This table gives calculated values, not measured ones: the band gaps of 9 crystals that contain oxygen, obtained with PBE in Quantum ESPRESSO 7.5. Before these calculations, we relax all crystal structures with LDA. We take the mean atomic mass from the formula, not from the calculations.

| crystal | structure | band gap (eV) | mean atomic mass (u) |
|---|---|---|---|
| BaCO3 | Pnma | 4.438 | 39.47 |
| ZrO2 | P4_2/nmc | 4.057 | 41.07 |
| Ta2O5 | Pbam | 3.159 | 63.13 |
| ZrWO5 | Cc | 2.245 | 50.72 |
| MgZnO2 | P-4m2 | 2.153 | 30.42 |
| TiIrO3 | R3c | 0.000 | 57.62 |
| VO2 | P4_2/mnm | 0.000 | 27.65 |
| VFeO4 | Cmmm | 0.000 | 28.46 |
| BaSrNb2O6 | Fm-3m | 0.000 | 50.68 |

The mean atomic mass does not follow the band gap in any clear way here.